## Effective electron mass and formation energy of crystals that contain aluminium

Values of effective electron mass and formation energy are given for 18 crystals that contain aluminium. All were obtained from r2SCAN calculations performed with the unnamed code.

\begin{tabular}{lrrr}
\hline
crystal & structure & electron mass (mₑ) & formation energy (eV/atom) \\
\hline
ScAlGa6O12 & P1 & 0.32 & -2.403 \\
Al2Cu2SeS3 & C2 & 0.25 & -0.927 \\
Al3In3SbAs3P2 & P31m & 0.10 & -0.446 \\
Mg2AlCuTe4 & I-42m & 0.18 & -0.719 \\
Al3InN4 & P3m1 & 0.30 & -1.152 \\
Zn4AlInO7 & P6\_3/mmc & 0.26 & -1.987 \\
Li2ScAlO4 & P-3m1 & 0.51 & -2.839 \\
Al2In3As5 & R3m & 0.06 & -0.462 \\
AlGaS3 & R-3 & 0.67 & -0.943 \\
Y7AlN8 & Cm & 0.52 & -1.737 \\
BaScAlB2O7 & R3 & 0.59 & -3.114 \\
CaAlGaSe4 & I-4 & 0.32 & -1.243 \\
ScAl2GaN4 & Pm & 0.33 & -1.383 \\
Al2Cu2S3O & Pm & 0.31 & -1.093 \\
Zn3Al3Sb2AsSe3 & Cm & 0.14 & -0.597 \\
AlN & rock salt & 0.39 & -1.465 \\
AlP & wurtzite & 0.32 & -0.744 \\
YAl4N5 & I4/mmm & 0.25 & -1.260 \\
\hline
\end{tabular}

AlGaS3 has the largest effective electron mass in the table, 0.67 mₑ. The smallest value, 0.06 mₑ, belongs to Al2In3As5. The table shows a tendency for the effective electron mass and the formation energy to vary in opposite directions.

Although AlGaS3 has a larger effective electron mass than Zn4AlInO7 (0.67 mₑ and 0.26 mₑ), its formation energy of -0.943 eV/atom is higher than the -1.987 eV/atom of Zn4AlInO7. In addition, AlP has a larger effective electron mass than YAl4N5 (0.32 mₑ and 0.25 mₑ, respectively) but a higher formation energy (-0.744 eV/atom and -1.260 eV/atom, respectively), which constitutes a further exception. For the 3 crystals that contain arsenic, the effective electron mass averages 0.10 mₑ. The remaining crystals average 0.37 mₑ.